# Computed volume per atom and elastic constant C11 of crystals that contain magnesium

We report the volume per atom and elastic constant C11 of 17 crystals that contain magnesium. All values were computed with MACE-MPA-0 in MACE.

| crystal | volume per atom (Å³) | C11 (GPa) |
|---|---|---|
| Mg2ZrSnO6 (P4/mmm) | 13.623 | 255.4 |
| Mg3Cd2Te2Se3 (R3m) | 31.122 | 62.8 |
| MgTiBi2O6 (R-3) | 12.798 | 200.9 |
| MgCd2N2 (I4/mmm) | 15.246 | 158.1 |
| MgAl (R-3m) | 19.552 | 79.2 |
| Mg2TiSnO6 (R3) | 11.214 | 286.8 |
| Li2MgC2O6 (R-3) | 9.576 | 158.2 |
| Mg7Ti (Fm-3m) | 21.925 | 51.4 |
| MgCu3O4 (P4/mmm) | 9.540 | 228.1 |
| Mg3Zn2CdSe6 (P31m) | 26.502 | 74.8 |
| MgZn5S6 (R3) | 20.726 | 107.0 |
| MgCo6Sn6 (P6/mmm) | 16.243 | 187.8 |
| MgPbS2 (P3m1) | 29.094 | 52.9 |
| Mg4TiSnO8 (F-43m) | 11.253 | 214.2 |
| MgPbSeS (P3m1) | 31.526 | 49.7 |
| Y3MgO (Pm-3m) | 22.752 | 112.3 |
| Mg4ReN4 (P-43m) | 12.711 | 191.7 |

We observe an inverse trend between the volume per atom and the elastic constant C11. Exceptions may occur. The trend does not hold for Mg2ZrSnO6 and Li2MgC2O6. Mg2ZrSnO6 has a volume per atom of 13.623 Å³, which is larger than the 9.576 Å³ of Li2MgC2O6. Its elastic constant C11 of 255.4 GPa is still higher than the 158.2 GPa of Li2MgC2O6. Some of these crystals exist only on paper. The calculations do not show which of them can be made.